The table collects AM05 results from VASP for the volume per atom and band gap of 9 crystals of space group P4/mmm that contain oxygen.

| crystal | volume per atom (Å³) | band gap (eV) |
|---|---|---|
| ZnCdO2 | 11.6 | 0.00 |
| Sr2ZrRuO6 | 13.1 | 0.00 |
| Sr2ZrNbO6 | 13.6 | 0.00 |
| ZrTaPb2O6 | 13.7 | 0.00 |
| InPb2SbO6 | 13.8 | 0.46 |
| Sr2ZrSnO6 | 13.8 | 2.63 |
| Sr2ZrHfO6 | 14.0 | 3.43 |
| BaSrHf2O6 | 14.1 | 3.59 |
| SrCaO2 | 15.5 | 3.26 |

The band gap mostly increases along with the volume per atom: a larger volume per atom usually comes with a larger band gap. Compared with Sr2ZrHfO6, SrCaO2 has a larger volume per atom (15.5 Å³ against 14.0 Å³) but a smaller band gap (3.26 eV against 3.43 eV), contrary to the trend.

ZrTaPb2O6 and Sr2ZrSnO6 have nearly the same volume per atom (13.7 Å³ and 13.8 Å³), but their band gap differs clearly (0.00 eV against 2.63 eV). The volume per atom ranges from 11.6 Å³ for ZnCdO2 to 15.5 Å³ for SrCaO2.